## Point defects in crystals that contain sulfur: gap between filled and empty levels and maximum shift of a host atom

Below you will find 16 point defects in crystals that contain sulfur, each with its gap between filled and empty levels and maximum shift of a host atom as calculated in VASP 6.6.1 with PBEsol.

| crystal | crystal structure | defect | gap between filled and empty levels (eV) | max. shift of a host atom (Å) |
|---|---|---|---|---|
| PtS | P4_2/mmc | S-on-Pt antisite, −1% biaxial strain in the (001) plane, cell of 32 atoms | 0.548 | 0.05 |
| Mg3CdS4 | R3m | Mg-on-Cd antisite, −1.5% biaxial strain in the (111) plane, cell of 32 atoms | 2.742 | 0.07 |
| ZnS | P6_3mc | Zn vacancy (site 2 of 2), cell of 31 atoms | 0.000 | 0.11 |
| Pb2SeS | P4/nmm | Pb-on-Se antisite, cell of 32 atoms | 0.000 | 0.14 |
| MgZn3HgS5 | R3m | Hg-on-Zn antisite (site 1 of 3), cell of 30 atoms | 0.853 | 0.19 |
| Zn6Te5S | P-4m2 | Zn vacancy (site 2 of 3), cell of 23 atoms | 0.000 | 0.20 |
| ZnHgSeS | R3m | Zn vacancy, cell of 27 atoms | 0.000 | 0.29 |
| PtSnS4 | Imma | O interstitial, cell of 25 atoms | 0.617 | 0.59 |
| ZnHgS2 | R3m | S vacancy (next to 3 Hg and 1 Zn), cell of 27 atoms | 1.477 | 0.64 |
| MgS | rock salt | O interstitial, cell of 33 atoms | 2.658 | 0.66 |
| W2SnSe2S4 | – | W vacancy (next to 3 S and 3 Se), sheet, cell of 26 atoms | 0.365 | 0.68 |
| Na6LiAgS4 | C2/m | Na vacancy (4-fold site), cell of 23 atoms | 0.000 | 0.76 |
| Na2Sr2CS | P-6 | Sr vacancy, cell of 35 atoms | 0.000 | 0.80 |
| Cd2SeS | P3m1 | S vacancy (site 3 of 3), cell of 35 atoms | 0.869 | 0.84 |
| MgZn2SeS2 | P3m1 | Se interstitial, cell of 25 atoms | 1.587 | 0.94 |
| MgSc4ZnS8 | F-43m | Zn interstitial, cell of 29 atoms | 0.000 | 2.18 |

The gap between filled and empty levels does not follow the maximum shift of a host atom in any obvious way in this set.